What follows is a table of density, minimum direct gap and effective electron mass for 8 crystals that contain chlorine, computed with GPAW 26.7.0 at the WC level. Unlike the other columns, the mean atomic mass is not calculated in these runs. It is derived from the formula alone.

```
crystal          density (g/cm³)  minimum direct gap (eV)  electron mass (mₑ)  mean atomic mass (u)
CdCl2 (rutile)               4.1                    2.460               0.309                  61.1
Sc3C2Cl (P-3m1)              3.7                    0.394               0.314                  32.4
Mg4PCl5 (P-62m)              2.1                    2.774               0.325                  30.5
MgCl2 (rutile)               2.4                    4.574               0.364                  31.7
K2SnCl6 (Fm-3m)              2.7                    2.399               0.462                  45.5
SrClF (P4/nmm)               4.1                    5.754               0.548                  47.4
PbCl2 (rutile)               4.7                    2.988               0.584                  92.7
CaCl2 (rutile)               2.2                    5.268               0.908                  37.0
```

A larger minimum direct gap mostly goes together with a larger effective electron mass in this set, with some exceptions. An example that runs the other way is Mg4PCl5, whose minimum direct gap of 2.774 eV is larger than the 2.399 eV of K2SnCl6, while its effective electron mass, 0.325 mₑ, is smaller than the 0.462 mₑ found for K2SnCl6. Among the crystals listed, the largest effective electron mass belongs to CaCl2 (0.908 mₑ) and the smallest effective electron mass to CdCl2 (0.309 mₑ).